This table holds calculated values, not measured ones: the work function, density of states near the Fermi level and surface energy of 9 films with (001) faces, obtained with PBEsol in Quantum ESPRESSO.

| crystal | crystal structure | film | work function (eV) | DOS within 0.2 eV of the Fermi level (states/eV per atom) | surface energy (J/m²) |
|---|---|---|---|---|---|
| ZrN(001) | rock salt | 18.2 Å | 2.34 | 0.315 | 1.579 |
| TiSi2(001) | Cmcm | 7.1 Å | 4.49 | 0.453 | 1.880 |
| Al12W(001) | Im-3 | 7.5 Å | 4.11 | 0.400 | 1.318 |
| Ni(001) | fcc | 15.6 Å | 5.04 | 1.639 | 2.672 |
| TiPdSi2(001) | P2_1/m | 13.7 Å | 4.95 | 0.556 | 2.078 |
| WMo(001) | P2_1/m | 20.5 Å | 4.39 | 0.653 | 3.774 |
| RhRu(001) | C2/m | 16.5 Å | 5.14 | 1.237 | 2.958 |
| Ta2NbC3(001) | Immm | 9.4 Å | 4.11 | 0.406 | 3.674 |
| PdF2(001) | rutile | 5.2 Å | 5.60 | 0.894 | 0.604 |

A higher density of states near the Fermi level usually goes with a larger work function here. The tendency does not hold for Ni(001) and PdF2(001). The density of states near the Fermi level of Ni(001) is 1.639 states/eV per atom and that of PdF2(001) is 0.894 states/eV per atom, but the work function of Ni(001), 5.04 eV, is smaller than the 5.60 eV of PdF2(001). The highest density of states near the Fermi level in the table belongs to Ni(001), at 1.639 states/eV per atom, and the lowest to ZrN(001), at 0.315 states/eV per atom.